**Sheets that contain tellurium: mean nearest-neighbour distance and band gap**

For 8 sheets that contain tellurium, mean nearest-neighbour distance and band gap were computed with VASP 6.6.1 at the LDA level and are collected below.

```
crystal     mean nearest-neighbour distance (Å)  band gap (eV)
W3TeSe2S3                                  2.45          1.724
W3TeSe3S2                                  2.46          1.677
Ga4TeSeS2                                  2.40          1.318
Sb4TeS5                                    2.57          0.756
TaMoTe3Se                                  2.62          0.000
Nb4Te3Se4S                                 2.57          0.000
Pd2TeSe                                    2.49          0.000
Ce2TeI2                                    3.09          0.000
```

On average, band gap is 1.095 eV for the 5 crystals that contain sulfur and 0.000 eV for the rest. Crystals with a larger mean nearest-neighbour distance tend to have a smaller band gap. An exception is Sb4TeS5, whose mean nearest-neighbour distance of 2.57 Å exceeds that of Pd2TeSe (2.49 Å), yet whose band gap (0.756 eV) is larger than that of Pd2TeSe (0.000 eV).